I calculated the change in volume per atom and distance to the site's neighbours for 7 point defects in crystals that contain germanium with PET-OMAD-S, using UPET, and put the results in the table below.

```
crystal    crystal structure                      defect  change in volume (%)  mean distance to neighbours (Å)
Ti2Si3Ge                  C2                    8.33% As                   0.7                            2.712
MoGe2                   Pnma                       25% W                   0.1                            2.662
Si3GeSn2                P3m1                      25% Bi                   3.4                            2.816
Ti2GeC              P6_3/mmc                    12.5% Si                   3.4                            2.298
RuGe                   P2_13  In-doped, cell of 32 atoms                   1.2                            2.832
Ti3GeC2             P6_3/mmc                       25% B                   2.1                            2.201
Si3Ge3Sn2                 Cm   P-doped, cell of 32 atoms                  -0.4                            2.512
```

The largest distance to the site's neighbours here belongs to In-doped RuGe, at 2.832 Å. The smallest distance to the site's neighbours belongs to Ti3GeC2 with 25% B, at 2.201 Å. Comparing the distance to the site's neighbours with the change in volume per atom across the table, there is no clear pattern.